### Computed work function and density of states near the Fermi level for films with (010) faces

The table lists the work function and density of states near the Fermi level of 20 films with (010) faces, calculated with PBE in VASP 6.6.1. Before these calculations, we relax all crystal structures with PBEsol.

```
crystal,crystal structure,film,work function (eV),DOS within 0.2 eV of the Fermi level (states/eV per atom)
WMoSi4(010),Cmmm,7.8 Å,4.42,0.480
Ti2CN(010),Pmmn,8.5 Å,3.46,0.215
Ru2P(010),Pnma,3.8 Å,4.75,1.255
VNi2(010),Immm,8.8 Å,4.51,1.265
PdPtSi2(010),Pmn2_1,11.1 Å,4.83,0.315
Si4GeC(010),Imm2,5.4 Å,5.08,0.454
PtIrSi2(010),P2_1/m,3.5 Å,4.68,0.523
Ga3Bi2As(010),Imm2,13.0 Å,4.11,0.042
TiIrSi2(010),P2_1/m,4.0 Å,4.84,0.560
ZrTiSi2(010),P2_1/m,7.4 Å,3.70,0.590
CoNiSiGe(010),Pmn2_1,15.8 Å,4.68,0.644
IrWO4(010),Cmmm,6.7 Å,5.51,0.806
TiMoSi2(010),P2_1/m,8.0 Å,4.50,0.810
Ti2SiGe(010),P-6m2,7.0 Å,3.42,1.068
Ca2GaSn(010),Amm2,9.1 Å,2.99,0.456
HfNiSiGe(010),P2_1/m,3.7 Å,4.44,0.758
Nb5Mn3Fe2(010),–,"11 Å, Fe at the surface",4.21,1.004
Ta2W3(010),Fmmm,4.6 Å,4.66,1.267
TiPdSi2(010),P2_1/m,7.0 Å,4.47,0.597
TiSi(010),Pnma,3.6 Å,4.26,0.858
```

The highest density of states near the Fermi level belongs to Ta2W3(010) (1.267 states/eV per atom), the lowest to Ga3Bi2As(010) (0.042 states/eV per atom). In this table, the density of states near the Fermi level and the work function show no clear relation. For Si4GeC(010) and Ca2GaSn(010), the work function differs clearly (5.08 eV and 2.99 eV), although the density of states near the Fermi level is nearly the same (0.454 states/eV per atom and 0.456 states/eV per atom).